## Computed density, lattice parameter a and band gap for crystals of space group P31m

With LDA in CP2K, the density, lattice parameter a and band gap were calculated for 12 crystals of space group P31m. The table collects the results. The mean atomic mass is not a result of the calculations. It follows directly from the chemical formula.

```
crystal      density (g/cm³)  a (Å)  band gap (eV)  mean atomic mass (u)
Al6As2PN3               3.50  6.017            0.0                 32.06
Al3Ga2InN6              5.13  5.507            2.3                 34.94
Al6As3PN2               3.62  6.284            0.0                 37.14
Ge5SnC6                 6.38  5.595            2.5                 46.16
Al4Te2SeS               3.78  6.632            0.7                 59.27
Si2GeSn                 4.45  6.945            0.3                 61.88
ZnCd5S6                 4.86  6.999            1.0                 68.32
Cu6I3Br2F               5.87  6.917            0.0                 78.40
Si3Ge6SnPb2             5.99  7.068            0.0                 87.76
Ge2SnPb3P6              5.48  6.601            0.4                 89.28
In6As5N                 5.95  7.154            0.0                 89.79
GeSn2Pb3P6              5.52  6.699            0.5                 93.12
```

The largest lattice parameter a in the table belongs to In6As5N, at 7.154 Å, and the smallest to Al3Ga2InN6, at 5.507 Å. On the whole, mean atomic mass follows lattice parameter a: where the lattice parameter a is larger, the mean atomic mass tends to be higher. For Si2GeSn and Ge2SnPb3P6 the tendency is reversed: lattice parameter a 6.945 Å against 6.601 Å, mean atomic mass 61.88 u against 89.28 u, so Si2GeSn has the larger lattice parameter a but the lower mean atomic mass. For Al4Te2SeS the lattice parameter a is 6.632 Å, for Ge2SnPb3P6 it is 6.601 Å, almost the same. The mean atomic mass differs clearly, with 59.27 u for Al4Te2SeS and 89.28 u for Ge2SnPb3P6. Densities here are usually slightly too high, because LDA gives volumes slightly smaller than measured.